**Crystals that contain iron: formation energy and Drude plasma energy**

Listed below are 10 crystals that contain iron with their formation energy and Drude plasma energy, as computed with PBE in Quantum ESPRESSO 7.5.

| crystal | structure | formation energy (eV/atom) | Drude plasma energy (eV) |
|---|---|---|---|
| FePdRh2 | P4mm | -0.0007 | 5.338 |
| TiFe | CsCl type | -0.4136 | 3.610 |
| FeNi2Rh | P3m1 | 0.0431 | 5.235 |
| FePt | P4/mmm | -0.2480 | 6.545 |
| FeCo2Pd | P4mm | 0.0046 | 6.123 |
| FePd | CsCl type | 0.0464 | 5.952 |
| FeNi | P4/mmm | -0.0747 | 6.470 |
| FeNi2Pt | P3m1 | -0.0074 | 5.569 |
| FePd | R-3m | 0.0028 | 6.366 |
| FeCo | CsCl type | -0.0711 | 6.549 |

Of the crystals listed, FeCo has the highest Drude plasma energy (6.549 eV) and TiFe the lowest (3.610 eV). The formation energy does not vary in any consistent way with the Drude plasma energy among these crystals.